In this example, VASP and PBE were used to calculate the minimum direct gap, electron affinity and ionisation energy for 10 films that contain oxygen, and the results are collected in the table below. One detail to keep in mind is that the crystal structures were relaxed with PBEsol before these calculations were made.

```
crystal           crystal structure                    film  minimum direct gap (eV)  electron affinity (eV)  ionisation energy (eV)
SiO2(110)                    C222_1                   4.3 Å                      5.4                     2.9                     8.4
NbAlO4(100)                    C2/m                  17.4 Å                      3.3                     4.4                     7.6
MgV2O6(110)                    C2/m                   9.8 Å                      2.5                     4.9                     7.4
CdSnO3(11-20)                   R-3                   5.5 Å                      1.4                     5.3                     6.7
GaInO3(100)                    C2/m                  19.1 Å                      1.9                     4.8                     6.6
NaNbO3(11-20)                   R3c                   5.5 Å                      3.4                     2.4                     5.7
MgZnO2(11-20)                  P3m1                   9.8 Å                      2.1                     3.6                     5.7
Mg2ZnCdO4(11-20)               R-3m                   7.7 Å                      0.5                     4.1                     4.6
ZrHfSe2O2(010)                    –  7 Å, Se at the surface                      0.3                     4.2                     4.4
CsRbO2(100)                    Imm2                  10.5 Å                      0.9                     1.1                     2.0
```

Next, compare ionisation energy and minimum direct gap. In this table, a higher ionisation energy usually goes along with a larger minimum direct gap. Not every pair follows it. Compare CdSnO3(11-20) and NaNbO3(11-20): the ionisation energy of CdSnO3(11-20) is 6.7 eV, that of NaNbO3(11-20) is 5.7 eV, but for the minimum direct gap we find 1.4 eV for CdSnO3(11-20) and 3.4 eV for NaNbO3(11-20), so the minimum direct gap of CdSnO3(11-20) is smaller.